The following values of the band gaps refer to 8 crystals of three elements and were obtained from PBEsol calculations performed with PySCF. All structures used here were previously relaxed with LDA. While the other quantities are calculated, the mean atomic mass is fixed by the chemical formula.

```
crystal                    band gap (eV)  mean atomic mass (u)
La2SO2 (P-3m1)                      2.86                 68.38
Gd2SO2 (P-3m1)                      2.51                 75.71
SrTiO3 (cubic perovskite)           1.83                 36.70
CsPbBr3 (Amm2)                      1.33                115.96
Zn5HgSe6 (P3m1)                     0.36                 83.44
MnCr3Si4 (R3)                       0.00                 40.41
TbNiSb (half-Heusler)               0.00                113.13
CuHgO2 (P3m1)                       0.00                 74.03
```

The band gap does not appear to follow the mean atomic mass in any systematic way for the crystals listed here. For the subset of 4 crystals that contain oxygen, the average band gap amounts to 1.80 eV, whereas the other crystals give an average of 0.42 eV.